### Density of states near the Fermi level and volume per atom for a set of crystals of space group R-3m

Listed here are 6 crystals of space group R-3m together with their density of states near the Fermi level and volume per atom. The calculations used r2SCAN+rVV10 as implemented in VASP. Mean atomic masses come straight from the formulas, not from the calculations.

```
crystal	mean atomic mass (u)	DOS within 0.2 eV of the Fermi level (states/eV per atom)	volume per atom (Å³)
CuO2	31.8	0.88	9.6
Sc2GeTe4	96.1	0.74	31.2
Nb4WC5	61.6	0.39	11.2
GaInAs2	83.6	0.52	20.7
Bi	209.0	0.06	35.6
NaSn2As2	82.1	0.29	25.4
```

As a rule, the entries with a larger volume per atom are also those with a higher mean atomic mass. NaSn2As2 and GaInAs2 go against this: NaSn2As2 has the larger volume per atom of the two (25.4 Å³ against 20.7 Å³), yet its mean atomic mass is lower, 82.1 u against 83.6 u. At the top of the range in volume per atom stands Bi with 35.6 Å³. At the bottom stands CuO2 with 9.6 Å³.